### Calculated mean nearest-neighbour distance and density for elemental crystals

The table below lists the mean nearest-neighbour distance and density of 8 elemental crystals, calculated with SCAN in VASP.

\begin{tabular}{lrr}
\hline
crystal & mean nearest-neighbour distance (Å) & density (g/cm³) \\
\hline
In (P6\_3/mmc) & 3.251 & 7.356 \\
Nb (fcc) & 2.986 & 8.198 \\
Te (P3\_121) & 2.875 & 6.291 \\
Pt (fcc) & 2.755 & 21.907 \\
Se (P3\_121) & 2.378 & 4.643 \\
Si (P6\_3/mmc) & 2.346 & 2.333 \\
Si (Ia-3) & 2.312 & 2.564 \\
C (diamond) & 1.539 & 3.551 \\
\hline
\end{tabular}

The mean nearest-neighbour distance ranges from 1.539 Å for C to 3.251 Å for In. There is a general tendency for the density to rise with the mean nearest-neighbour distance: a larger mean nearest-neighbour distance mostly goes with a higher density. The trend does not hold everywhere. Compare In and Pt, with a mean nearest-neighbour distance of 3.251 Å and 2.755 Å respectively. Although In has the larger mean nearest-neighbour distance, its density of 7.356 g/cm³ is lower than the 21.907 g/cm³ found for Pt.